**Calculated shear modulus and elastic constant C33 of crystals of space group P3m1**

The table lists shear modulus and elastic constant C33 for 14 crystals of space group P3m1, calculated with MACE-MPA-0 in MACE 0.3.16.

```
crystal      shear modulus (GPa)  C33 (GPa)
YAl3Ga2N6                  120.4      463.9
MgBe3O4                     77.7      363.1
Ir7SiGe                     58.1      249.7
Co3CuAg2                    48.0      205.2
InB5Sb4P2                   42.1      190.5
LaEuO3                      36.0      121.7
Ga2AsN                      32.9      153.0
CuPdSn2                     23.0      140.3
AlGa2In3Sb6                 20.7       85.4
PdIrRuSi6                   18.3      198.8
Mg6TeS5                     15.3       72.6
Mg3Cd5SeS7                  15.1       82.2
Hg3TeSeS                    13.7       69.0
Ge3Sn2Pb3                    5.2       35.3
```

With 120.4 GPa, YAl3Ga2N6 tops the table in shear modulus. At the bottom is Ge3Sn2Pb3, with 5.2 GPa. Crystals whose elastic constant C33 is higher tend to have a higher shear modulus as well. One case against the tendency is PdIrRuSi6 versus LaEuO3: elastic constant C33 198.8 GPa against 121.7 GPa, but shear modulus 18.3 GPa against 36.0 GPa, so the shear modulus of PdIrRuSi6 is lower. Averaged over the 3 crystals that contain sulfur, the shear modulus is 14.7 GPa. For the rest it is 43.9 GPa.